The table below lists the density of states near the Fermi level, formation energy, density and volume per atom of 9 crystals that contain germanium, all calculated with PBEsol in VASP 6.6.1.

<table>
<tr><th>crystal</th><th>DOS within 0.2 eV of the Fermi level (states/eV per atom)</th><th>formation energy (eV/atom)</th><th>density (g/cm³)</th><th>volume per atom (Å³)</th></tr>
<tr><td>Al2Co4Si3Ge (Cm)</td><td>0.3</td><td>-0.553</td><td>6.02</td><td>12.3</td></tr>
<tr><td>Ir2SiGe (P4/mmm)</td><td>0.5</td><td>-0.285</td><td>14.44</td><td>13.9</td></tr>
<tr><td>ZrNiSiGe (Pmn2_1)</td><td>0.3</td><td>-0.598</td><td>7.00</td><td>14.9</td></tr>
<tr><td>TiTaVGe3 (Imm2)</td><td>0.8</td><td>-0.148</td><td>8.32</td><td>16.5</td></tr>
<tr><td>HfNiGe5 (P4/mmm)</td><td>0.7</td><td>-0.079</td><td>8.38</td><td>17.0</td></tr>
<tr><td>ZrPdGe2 (Pmc2_1)</td><td>0.5</td><td>-0.506</td><td>8.23</td><td>17.3</td></tr>
<tr><td>Si3Ge4Sn2C (Imm2)</td><td>0.1</td><td>0.277</td><td>4.88</td><td>21.2</td></tr>
<tr><td>Ag4SiGeSb4 (Amm2)</td><td>0.3</td><td>0.256</td><td>7.31</td><td>23.2</td></tr>
<tr><td>Ge3Pb5C2 (I-4m2)</td><td>0.2</td><td>0.869</td><td>8.21</td><td>25.8</td></tr>
</table>

Now compare formation energy with volume per atom. On the whole, the crystals with a higher formation energy are also the ones whose volume per atom is larger. A departure from this is found for TiTaVGe3 and ZrPdGe2. Although the formation energy of TiTaVGe3 is higher (-0.148 eV/atom versus -0.506 eV/atom), its volume per atom is smaller (16.5 Å³ versus 17.3 Å³).